Table of calculated defect formation energy, outward shift of the neighbours and maximum shift of a host atom: point defects in crystals that contain germanium

This table gives calculated values, not measured ones: the defect formation energy, outward shift of the neighbours and maximum shift of a host atom of 7 point defects in crystals that contain germanium, obtained with PBE in GPAW.

| crystal | crystal structure | defect | defect formation energy (eV) | mean outward shift of neighbours (Å) | max. shift of a host atom (Å) |
|---|---|---|---|---|---|
| Si2GeC | P-4m2 | C-on-Ge antisite, cell of 32 atoms | -0.6 | -0.351 | 0.4 |
| Si13Ge3 | R3m | Si-on-Ge antisite (site 3 of 3), cell of 32 atoms | 0.0 | -0.037 | 0.0 |
| Si5Ge | P3m1 | Ge-on-Si antisite (site 4 of 10), cell of 48 atoms | 0.1 | 0.038 | 0.0 |
| SiGeSn2 | R3m | Si-on-Ge antisite, cell of 28 atoms | 0.2 | -0.060 | 0.1 |
| WSiGe | Fmm2 | Ge-on-Si antisite (next to 3 Ge, 2 Si and 5 W), cell of 27 atoms | 0.6 | 0.022 | 0.0 |
| Ge7Sn | I-42m | Sn vacancy, cell of 31 atoms | 2.3 | -0.364 | 0.4 |
| Si7Ge | I-42m | Si vacancy (site 3 of 3), cell of 31 atoms | 3.4 | -0.140 | 0.2 |

Crystals with a larger outward shift of the neighbours mostly have a smaller maximum shift of a host atom. The Sn vacancy in Ge7Sn marks the lower end of the outward shift of the neighbours values with -0.364 Å, and the Ge-on-Si antisite in Si5Ge the upper end with 0.038 Å.